The 6 point defects in crystals that contain tin in the table were treated with PBE in VASP, and their defect formation energy and outward shift of the neighbours are given as calculated.

<table>
<tr><th>crystal</th><th>crystal structure</th><th>defect</th><th>defect formation energy (eV)</th><th>mean outward shift of neighbours (Å)</th></tr>
<tr><td>SiSn3O8</td><td>R-3</td><td>O vacancy (next to 3 Sn), cell of 23 atoms</td><td>2.96</td><td>-0.1</td></tr>
<tr><td>Sr2SnS4</td><td>Ama2</td><td>Sr vacancy (6-fold site), cell of 27 atoms</td><td>6.91</td><td>0.3</td></tr>
<tr><td>AgSnSe2</td><td>R-3m</td><td>Sn vacancy, cell of 27 atoms</td><td>1.49</td><td>0.2</td></tr>
<tr><td>Si2GeSn</td><td>P3m1</td><td>Si-on-Ge antisite, cell of 36 atoms</td><td>0.13</td><td>0.0</td></tr>
<tr><td>Ge2SnN4</td><td>Pm</td><td>Ge-on-Sn antisite (site 2 of 2), cell of 28 atoms</td><td>-1.31</td><td>-0.2</td></tr>
<tr><td>ZnSnN2</td><td>R3m</td><td>Zn vacancy, cell of 27 atoms</td><td>4.21</td><td>0.2</td></tr>
</table>

Ordered by outward shift of the neighbours, the crystals fall roughly into the same order of defect formation energy. Compared with the O vacancy in SiSn3O8, the Sn vacancy in AgSnSe2 has a larger outward shift of the neighbours (0.2 Å against -0.1 Å) but a lower defect formation energy (1.49 eV against 2.96 eV), contrary to the trend. The defect formation energy ranges from -1.31 eV for the Ge-on-Sn antisite in Ge2SnN4 to 6.91 eV for the Sr vacancy in Sr2SnS4. The defects are neutral, and their energies refer to atoms exchanged with the pure elements.